The distance to the site's neighbours and change in volume per atom of point defects in crystals that contain iron

The following data cover 9 point defects in crystals that contain iron. Their distance to the site's neighbours and change in volume per atom were calculated with CHGNet 0.3.0, using the chgnet package.

| crystal | crystal structure | defect | mean distance to neighbours (Å) | change in volume (%) |
|---|---|---|---|---|
| FeB4 | Pnnm | 12.5% P | 1.9422 | 16.1 |
| TaFe2 | P6_3/mmc | 12.5% Ru | 2.4926 | 2.0 |
| GaFeCo2 | Heusler | Cd-doped, cell of 32 atoms | 2.6059 | 1.8 |
| Li2Fe2AsP | P4mm | Cr-doped, cell of 24 atoms | 2.3601 | 0.8 |
| Sr2FeO3F | P4/nmm | 16.7% N | 1.7483 | 0.2 |
| FeCoB2 | Amm2 | 16.7% Ni, +2% biaxial strain in the (100) plane | 2.1631 | 0.2 |
| Fe2Co3Cu3 | P-4m2 | 16.7% Ni | 2.5248 | 0.0 |
| FeH4Cl2O2 | C2/m | 12.5% N | 1.0252 | −0.1 |
| MnFeNi4Pd2 | P4/mmm | 25% Cu, +0.5% biaxial strain in the (001) plane | 2.5358 | −2.1 |

In this table the distance to the site's neighbours and the change in volume per atom show no clear relation.